For this exercise we took 12 crystals that contain arsenic and calculated their Poisson's ratio and estimated Vickers hardness with PET-OMat-S, using UPET. The results are in the table.

```json
[
  {"crystal": "Ga3As2P (I-4m2)", "Poisson's ratio": 0.238, "estimated Vickers hardness (GPa)": 6.1},
  {"crystal": "Ga3AsP2 (Imm2)", "Poisson's ratio": 0.233, "estimated Vickers hardness (GPa)": 6.9},
  {"crystal": "Ga6SbAs5 (Cm)", "Poisson's ratio": 0.234, "estimated Vickers hardness (GPa)": 5.3},
  {"crystal": "Al2Ga4As3P3 (Pm)", "Poisson's ratio": 0.241, "estimated Vickers hardness (GPa)": 6.5},
  {"crystal": "Al3Ga3Sb4As2 (Cm)", "Poisson's ratio": 0.249, "estimated Vickers hardness (GPa)": 4.6},
  {"crystal": "AlB3As2P2 (Fmm2)", "Poisson's ratio": 0.202, "estimated Vickers hardness (GPa)": 13.3},
  {"crystal": "AlGa2As2N (Imm2)", "Poisson's ratio": 0.252, "estimated Vickers hardness (GPa)": 7.5},
  {"crystal": "In4SbAsP2 (I-42m)", "Poisson's ratio": 0.281, "estimated Vickers hardness (GPa)": 3.7},
  {"crystal": "Al5SbAs3P (Cm)", "Poisson's ratio": 0.253, "estimated Vickers hardness (GPa)": 5.8},
  {"crystal": "GaAs (Pa-3)", "Poisson's ratio": 0.235, "estimated Vickers hardness (GPa)": 5.5},
  {"crystal": "Al2SbAs (Pmn2_1)", "Poisson's ratio": 0.253, "estimated Vickers hardness (GPa)": 5.1},
  {"crystal": "AlGa3In4As8 (I-4m2)", "Poisson's ratio": 0.264, "estimated Vickers hardness (GPa)": 4.5}
]
```

When we sorted the crystals by Poisson's ratio, the estimated Vickers hardness mostly went the other way: where the Poisson's ratio was higher, the estimated Vickers hardness was usually lower. Not all crystals followed this. Compared with Ga6SbAs5, AlGa2As2N had a higher Poisson's ratio, 0.252 against 0.234, and still a higher estimated Vickers hardness, 7.5 GPa against 5.3 GPa. Looking down the Poisson's ratio column, we found the largest value for In4SbAsP2 (0.281) and the smallest for AlB3As2P2 (0.202).